Calculated density of states near the Fermi level and Fermi velocity across crystals that contain molybdenum

For 10 crystals that contain molybdenum, we calculate the density of states near the Fermi level and Fermi velocity with rSCAN, running the calculations in Quantum ESPRESSO 7.5, and collect the results in the table below. The structures come from an earlier relaxation with PBEsol. One column, the mean atomic mass, stands apart: the formula determines it, not the calculations.

```
crystal          DOS within 0.2 eV of the Fermi level (states/eV per atom)  mean atomic mass (u)  mean Fermi velocity (×10⁵ m/s)
NbMoN2 (P-3m1)                                                         0.4                    54                            6.20
MoN (NiAs type)                                                        0.4                    55                            7.29
MoSi (Cmmm)                                                            0.6                    62                            7.13
MoP (WC type)                                                          0.4                    63                            6.60
ScCrMo2 (P2/m)                                                         1.0                    72                            3.74
WMoN2 (P-3m1)                                                          0.4                    77                            7.61
TiMo2 (Fmmm)                                                           0.9                    80                            4.91
ZrCrMo2 (P2/m)                                                         0.8                    84                            4.75
HfCrMo2 (P2/m)                                                         0.8                   106                            4.55
TaNbMo2 (P2/m)                                                         0.6                   116                            6.37
```

Sort the crystals by density of states near the Fermi level, and their Fermi velocities mostly run the other way. The trend does not hold for MoSi and NbMoN2. The density of states near the Fermi level of MoSi (0.6 states/eV per atom) exceeds that of NbMoN2 (0.4 states/eV per atom), while the Fermi velocity of MoSi (7.13 ×10⁵ m/s) is higher than the 6.20 ×10⁵ m/s of NbMoN2. No crystal here has a Fermi velocity above that of WMoN2, 7.61 ×10⁵ m/s, and none falls below that of ScCrMo2, 3.74 ×10⁵ m/s. The mean Fermi velocity reaches 4.35 ×10⁵ m/s in the 3 crystals that contain chromium and 6.59 ×10⁵ m/s in the remaining crystals.